Using VASP at the PBEsol level, we have calculated the shear modulus, band gap, minimum optical phonon frequency and Poisson's ratio of 6 crystals with the half-Heusler structure that contain phosphorus. The results are collected in the table below.

| crystal | shear modulus (GPa) | band gap (eV) | min. optical phonon at Γ (cm⁻¹) | Poisson's ratio |
|---|---|---|---|---|
| HfRhP | 61 | 1.01 | 213.9 | 0.3503 |
| LuNiP | 55 | 0.52 | 214.8 | 0.3148 |
| NbFeP | 114 | 0.47 | 296.8 | 0.2879 |
| LiHgP | 35 | 0.00 | 161.6 | 0.2561 |
| LiCdP | 39 | 0.65 | 211.8 | 0.2316 |
| LiZnP | 55 | 1.15 | 235.6 | 0.1897 |

In broad terms, the minimum optical phonon frequency tends to be higher where the shear modulus is higher. One exception is HfRhP relative to LiZnP. The shear modulus is 61 GPa for HfRhP and 55 GPa for LiZnP, but the minimum optical phonon frequency of HfRhP, 213.9 cm⁻¹, is lower than the 235.6 cm⁻¹ of LiZnP. NbFeP shows the highest minimum optical phonon frequency of the set (296.8 cm⁻¹). At the other end lies LiHgP, with 161.6 cm⁻¹.